Calculated transverse speed of sound and band gap for crystals that contain magnesium

We take 6 crystals that contain magnesium and compare their transverse speed of sound and band gap, calculated with PBEsol0 using VASP 6.6.1. Mean atomic mass is read off the composition, so it is not a result of the runs.

```json
[
  {"crystal": "MgO", "structure": "rock salt", "mean atomic mass (u)": 20.15, "transverse speed of sound (km/s)": 6.181, "band gap (eV)": 7.4},
  {"crystal": "MgS", "structure": "zinc blende", "mean atomic mass (u)": 28.18, "transverse speed of sound (km/s)": 3.087, "band gap (eV)": 5.2},
  {"crystal": "Mg3CdS4", "structure": "P-43m", "mean atomic mass (u)": 39.20, "transverse speed of sound (km/s)": 2.627, "band gap (eV)": 4.4},
  {"crystal": "MgZnO2", "structure": "P4/mmm", "mean atomic mass (u)": 30.42, "transverse speed of sound (km/s)": 4.491, "band gap (eV)": 4.2},
  {"crystal": "MgCdS2", "structure": "P-4m2", "mean atomic mass (u)": 50.21, "transverse speed of sound (km/s)": 2.328, "band gap (eV)": 3.8},
  {"crystal": "MgCd3S4", "structure": "P-43m", "mean atomic mass (u)": 61.22, "transverse speed of sound (km/s)": 2.121, "band gap (eV)": 3.3}
]
```

As the mean atomic mass goes up, the transverse speed of sound mostly goes down. Take MgZnO2 and MgS: the mean atomic mass is higher for MgZnO2 (30.42 u against 28.18 u), but the transverse speed of sound is higher (4.491 km/s against 3.087 km/s). Looking at transverse speed of sound, the range runs from 2.121 km/s for MgCd3S4 up to 6.181 km/s for MgO.